## Computed Grüneisen parameter, Poisson's ratio and minimum optical phonon frequency for a set of crystals of space group Pnma

The table lists the calculated Grüneisen parameter, Poisson's ratio and minimum optical phonon frequency of 17 crystals of space group Pnma. All values were obtained with PBEsol in VASP 6.6.1.

```
crystal  Grüneisen parameter at 300 K  Poisson's ratio  min. optical phonon at Γ (cm⁻¹)
TaPdSi                            2.0            0.324                            84.45
ScPdSi                            2.0            0.312                            79.28
ZrPtSi                            1.9            0.267                            79.65
TiPtSi                            1.9            0.282                            77.47
HfPdSi                            1.8            0.268                           104.48
LuPtSi                            1.8            0.301                            82.48
ZrPdSi                            1.8            0.263                           109.98
TiPdSi                            1.7            0.278                           107.14
TiCu                              1.7            0.345                            53.10
Mg2Ge                             1.7            0.303                            60.67
HfNiSi                            1.7            0.249                           109.33
TiNiSi                            1.6            0.250                           157.30
CaF2                              1.6            0.320                            85.90
ZrMoSi                            1.5            0.266                           130.80
TiCoSi                            1.5            0.269                           129.87
PbCl2                             1.4            0.338                            26.43
TlAgS                             0.9            0.327                            23.75
```

The minimum optical phonon frequency is highest for TiNiSi, at 157.30 cm⁻¹, and lowest for TlAgS, at 23.75 cm⁻¹. The minimum optical phonon frequency and the Poisson's ratio tend to move in opposite directions: where the minimum optical phonon frequency is higher, the Poisson's ratio is mostly lower. The tendency does not hold for TaPdSi compared with TiPtSi. Although the minimum optical phonon frequency of TaPdSi is higher, at 84.45 cm⁻¹ against 77.47 cm⁻¹, its Poisson's ratio of 0.324 is higher than the 0.282 of TiPtSi. A further exception concerns TiPdSi and ZrPtSi: TiPdSi has the higher minimum optical phonon frequency (107.14 cm⁻¹ against 79.65 cm⁻¹), yet its Poisson's ratio is higher (0.278 against 0.267). The mean minimum optical phonon frequency is 104.35 cm⁻¹ among the 12 crystals that contain silicon and 49.97 cm⁻¹ among the others.